Computed band gaps for crystals that contain barium

Here are 6 crystals that contain barium. Their band gaps were calculated with vdW-DF-cx in SIESTA 5.4.2. The structures were relaxed with LDA beforehand. Mean atomic masses are from the formulas, not from the runs.

```
crystal    structure  mean atomic mass (u)  band gap (eV)
BaSrZr2O6       Amm2                    50          3.255
Ba3GeO5       I4/mcm                    63          3.091
Ba3HfO5       I4/mcm                    74          2.719
Ba3TiO5       I4/mcm                    60          2.640
BaTiO3          Amm2                    47          2.056
Ba3VO5        I4/mcm                    60          0.000
```

The mean atomic mass says little about the band gap here. The band gap ranges from 0.000 eV for Ba3VO5 to 3.255 eV for BaSrZr2O6.